Computed formation energy, volume per atom, band gap and density: crystals of space group C2/m that contain oxygen

The formation energy, volume per atom, band gap and density shown here for 7 crystals of space group C2/m that contain oxygen are calculated values. VASP was used, with r2SCAN as the method.

```
crystal     formation energy (eV/atom)  volume per atom (Å³)  band gap (eV)  density (g/cm³)
Na3In2CoO6                       -1.77                  11.4          2.115             5.51
NaLiCO3                          -1.88                  10.5          5.215             2.37
BaSbO3                           -2.27                  15.2          0.915             6.70
HfTaRu2O8                        -2.33                  11.4          0.000             8.35
Mg2P2O7                          -2.83                  10.6          6.382             3.18
HfTi2MoO8                        -3.14                  11.2          0.000             6.17
Al2O3                            -3.35                   9.4          5.565             3.62
```

A tendency can be seen for the band gap to be smaller in crystals whose density is higher. An exception is found for BaSbO3 and HfTi2MoO8: the density of BaSbO3 is higher (6.70 g/cm³ against 6.17 g/cm³), yet its band gap is larger (0.915 eV against 0.000 eV).